Using GPAW 26.7.0 and LDA, we obtained the density, volume per atom and minimum direct gap of 8 crystals that contain cadmium, listed in the table that follows. We include the mean atomic mass for reference. It is obtained from the formula, not computed.

| crystal | structure | mean atomic mass (u) | density (g/cm³) | volume per atom (Å³) | minimum direct gap (eV) |
|---|---|---|---|---|---|
| ZnCdTeSe | R3m | 96 | 5.95 | 26.828 | 0.6 |
| BaCdAsF | P4/nmm | 86 | 6.55 | 21.777 | 0.8 |
| Cd2SeS | Pmn2_1 | 84 | 5.51 | 25.299 | 0.6 |
| CaCd2As2 | P-3m1 | 83 | 6.11 | 22.529 | 0.3 |
| CdSnO2 | I4mm | 66 | 6.38 | 17.121 | 0.9 |
| ZnCdGe2P4 | I-4 | 56 | 4.55 | 20.368 | 1.1 |
| V2CdHgO7 | C2 | 48 | 5.86 | 13.577 | 2.3 |
| HfAl2CdO6 | P-3m1 | 44 | 6.73 | 10.872 | 1.7 |

At the top end of the minimum direct gap values sits V2CdHgO7 with 2.3 eV. At the bottom end is CaCd2As2 with 0.3 eV. The volume per atom and the minimum direct gap largely run against each other here: a larger volume per atom usually comes with a smaller minimum direct gap. One exception is given by ZnCdTeSe and CaCd2As2: the volume per atom is larger for ZnCdTeSe (26.828 Å³) than for CaCd2As2 (22.529 Å³), while the minimum direct gap is larger for ZnCdTeSe (0.6 eV) than for CaCd2As2 (0.3 eV). Splitting the table, we find a mean minimum direct gap of 1.6 eV for the 3 crystals that contain oxygen and of 0.7 eV for all others.